Results for crystals of space group Pm that contain boron: lattice parameter b, density and volume per atom

For 8 crystals of space group Pm that contain boron, the lattice parameter b, density and volume per atom were calculated with PBEsol, using GPAW. The results are collected in the following table.

| crystal | b (Å) | density (g/cm³) | volume per atom (Å³) |
|---|---|---|---|
| Sc3BN4 | 3.6372 | 3.51 | 11.9 |
| Ti5NiSiPbB | 3.3889 | 6.78 | 14.8 |
| MnFe3B4 | 2.9516 | 6.98 | 7.9 |
| MnFe2NiB4 | 2.9596 | 7.09 | 7.9 |
| AlAuRu3B7 | 2.9136 | 8.26 | 10.1 |
| MnW3B8 | 2.9865 | 10.97 | 8.7 |
| TaW3Mo2B2P2 | 3.1273 | 13.04 | 12.8 |
| Ta2W3MoB2P2 | 3.1950 | 13.89 | 13.1 |

The largest lattice parameter b in the table was that of Sc3BN4, 3.6372 Å, and the smallest was that of AlAuRu3B7, 2.9136 Å. As a tendency, the lattice parameter b increased along with the volume per atom across the table. An exception was found in AlAuRu3B7 and MnFe2NiB4. Although the volume per atom was larger for AlAuRu3B7 (10.1 Å³) than for MnFe2NiB4 (7.9 Å³), the lattice parameter b of AlAuRu3B7 was smaller: 2.9136 Å against 2.9596 Å. Averaged over the 3 crystals that contain manganese, the lattice parameter b came to 2.9659 Å, against 3.2524 Å for the remaining crystals.